Here we collect calculated band gaps for 7 crystals of two elements. The calculations used PBEsol+U and were run in SIESTA. All structures used here were first relaxed with PBE. No calculation was needed for the mean atomic mass, since it follows from the formula.

```
crystal  structure  mean atomic mass (u)  band gap (eV)
HfO2        Pca2_1                    70            4.1
SnO2          Pa-3                    50            0.4
ZrO2        Pca2_1                    41            3.7
CoO          I-4m2                    37            0.5
TiO2          Pa-3                    27            1.9
TiO2          Pbcn                    27            2.9
TiO2          Pnma                    27            3.4
```

For this set of crystals, the mean atomic mass does not follow the band gap in any obvious way. Looking at the band gap column, the largest value is 4.1 eV for HfO2 and the smallest is 0.4 eV for SnO2.